This table contains 8 nitrogen-doped crystals. Their density of states near the Fermi level, distance to the site's neighbours and change in volume per atom were not taken from experiment but calculated with r2SCAN in the unnamed plane-wave code.

```
crystal,crystal structure,defect,DOS within 0.4 eV of the Fermi level (states/eV per atom),mean distance to neighbours (Å),change in volume (%)
SnGeSiC,R3m,"N-doped, cell of 28 atoms",0.107,1.8192,0.418
CuO,P4_2/mmc,"N-doped, cell of 32 atoms",0.536,1.8945,-0.362
NbSiC2,P3m1,"N-doped, cell of 36 atoms",0.363,2.0192,-0.558
TaNb2SiC4,P3m1,"N-doped, cell of 32 atoms",0.402,2.0197,-0.521
Mo2C,P-31m,"N-doped, cell of 27 atoms",0.645,2.0945,-0.255
PaSO,half-Heusler,"N-doped, cell of 24 atoms",1.310,2.2429,-1.557
La2BiO2,I4/mmm,"N-doped, cell of 25 atoms",0.167,2.3226,1.943
ZrHfCO,R3m,"N-doped, cell of 28 atoms",0.268,2.3282,-0.131
```

Among the listed crystals, the density of states near the Fermi level of N-doped PaSO is highest and that of N-doped SnGeSiC is lowest, with 1.310 states/eV per atom and 0.107 states/eV per atom respectively. Crystals with a larger change in volume per atom tend to have a lower density of states near the Fermi level. Against this tendency, the density of states near the Fermi level of N-doped Mo2C (0.645 states/eV per atom) is higher than that of N-doped NbSiC2 (0.363 states/eV per atom), even though the change in volume per atom of N-doped Mo2C (-0.255 %) is larger than that of N-doped NbSiC2 (-0.558 %).